# Density and volume per atom of crystals of space group Amm2

The table below holds the density and volume per atom for 14 crystals of space group Amm2. All values are computed with r2SCAN in VASP.

| crystal | density (g/cm³) | volume per atom (Å³) |
|---|---|---|
| Ta3V2N5 | 11.89 | 10.0 |
| Pd5PtGe3 | 11.48 | 15.2 |
| MnFeNi9Pt | 10.17 | 11.3 |
| Hf2Ni8As3P | 10.08 | 12.7 |
| V2Pd4Si3 | 8.06 | 14.0 |
| ZrNb2N3 | 7.80 | 11.3 |
| Pd4Si3Ge2 | 7.65 | 15.8 |
| Zr2HfVO8 | 6.89 | 10.8 |
| GaB3Sb4 | 5.90 | 20.7 |
| AlGaIn2AsN3 | 5.77 | 15.9 |
| ZrTi7N4 | 5.21 | 12.8 |
| KSnI2Br | 3.53 | 46.3 |
| Cs5KS6 | 3.21 | 38.6 |
| Al3BP4 | 2.46 | 18.2 |

I see a tendency for crystals with a larger volume per atom to have a lower density, with some exceptions. Compare Pd5PtGe3 with Zr2HfVO8. With 15.2 Å³ against 10.8 Å³, Pd5PtGe3 has a larger volume per atom, yet its density of 11.48 g/cm³ is higher than the 6.89 g/cm³ of Zr2HfVO8. Pd5PtGe3 is the denser of the two even though its volume per atom is larger. The reason is that its atoms are heavier on average, 105.01 u against 44.99 u for Zr2HfVO8, and density is the mean atomic mass divided by the volume per atom. I see the same kind of exception for Pd4Si3Ge2 and ZrTi7N4. With 15.8 Å³, Pd4Si3Ge2 has a larger volume per atom than ZrTi7N4 with 12.8 Å³, but its density of 7.65 g/cm³ is higher than the 5.21 g/cm³ of ZrTi7N4. The heavier atoms of Pd4Si3Ge2 explain why it is denser than ZrTi7N4 despite taking up more volume per atom. Their mean mass is 72.80 u, while that of ZrTi7N4 is 40.19 u. Because density is mean atomic mass divided by volume per atom, this is the whole reason. The density ranges from 2.46 g/cm³ for Al3BP4 up to 11.89 g/cm³ for Ta3V2N5. With volume per atom values of 12.7 Å³ and 12.8 Å³, Hf2Ni8As3P and ZrTi7N4 are almost alike in this respect. Their density values, 10.08 g/cm³ and 5.21 g/cm³, are not.